**A table of formation energies for crystals that contain cadmium**

For 10 crystals that contain cadmium, the formation energies were calculated with PBEsol. The calculations were done in VASP 6.6.1. The table shows the results. The mean atomic mass column was not calculated. It comes from the formula of each crystal.

| crystal | formation energy (eV/atom) | mean atomic mass (u) |
|---|---|---|
| CdAuSn2 (P-3m1) | -0.113 | 136.7 |
| ZnCdHgS3 (C2) | -0.429 | 79.1 |
| CaCd2 (P6/mmm) | -0.343 | 88.3 |
| Cd4SiSnO8 (F-43m) | -1.522 | 51.7 |
| Mg2ZnCd2CuO6 (Cm) | -1.517 | 41.5 |
| HgCdTe2 (P3m1) | -0.253 | 142.1 |
| Zn2Cd4Te3S3 (C2) | -0.484 | 88.3 |
| Cd2P3 (C2/m) | 0.125 | 63.5 |
| MgZn4Cd3O8 (P3m1) | -1.432 | 46.9 |
| Cd5HgTe6 (P-3m1) | -0.222 | 127.4 |

Most crystals with a higher formation energy also show a higher mean atomic mass. This does not have to hold for every pair. The trend does not hold for Cd2P3 and HgCdTe2. Cd2P3 has a formation energy of 0.125 eV/atom, while HgCdTe2 has -0.253 eV/atom. However, Cd2P3 has a mean atomic mass of 63.5 u, which is lower than the 142.1 u of HgCdTe2. The mean formation energy differs between two groups. It is -1.490 eV/atom for the 3 crystals that contain oxygen. It is -0.246 eV/atom for the others.